Density and volume per atom of crystals of space group P6/mmm that contain nickel

For 9 crystals of space group P6/mmm that contain nickel, the density and volume per atom are given in the following table. The values were obtained from calculations with MACE-MPA-0 in MACE 0.3.16.

```
crystal,density (g/cm³),volume per atom (Å³)
KIn9Ni2,6.618,24.9
LaNi3B2,7.736,12.0
CoNiSn2,8.621,17.1
GaNi2,8.629,12.0
Ni,8.889,11.0
In2Ni3Au,9.688,17.2
LuNi5,9.764,13.3
ThNi5,10.331,14.1
ThNi2,10.554,18.3
```

For ThNi2, the density is highest in the table, at 10.554 g/cm³. For KIn9Ni2, it is lowest, at 6.618 g/cm³. The density does not follow the volume per atom in any clear way for the crystals listed here. The relation used here is simple: density is the mean atomic mass divided by the volume per atom. For a mass in u and a volume in Å³, the value in g/cm³ is found by multiplying by 1.6605.